Results for crystals that contain aluminium: band gap and effective electron mass

Values of band gap and effective electron mass for 7 crystals that contain aluminium are given below. They were calculated with Quantum ESPRESSO 7.5 at the PBEsol level. Mean atomic mass comes from the chemical formula, not from the calculations.

```
crystal,structure,band gap (eV),mean atomic mass (u),electron mass (mₑ)
Al3GaSb4,P-4m2,0.80,79.7,0.14
Al2Ga3N5,Imm2,2.54,33.3,0.22
Al5Ga3N8,Cm,3.20,28.5,0.26
AlGa5As6,P31m,0.57,68.8,0.05
Al3InAs4,R3m,0.90,61.9,0.07
Al2Ga2SiO8,Cm,3.38,26.9,0.36
AlCu3Rh2O6,C2/m,0.92,43.3,0.86
```

For Al2Ga2SiO8 the band gap is 3.38 eV, the largest value here. For AlGa5As6 it is 0.57 eV, the smallest value. A larger band gap tends to go with a lower mean atomic mass. This is a tendency, not a strict rule. An exception: Al3GaSb4 has a larger band gap than AlGa5As6 (0.80 eV against 0.57 eV), yet its mean atomic mass of 79.7 u is higher than the 68.8 u of AlGa5As6.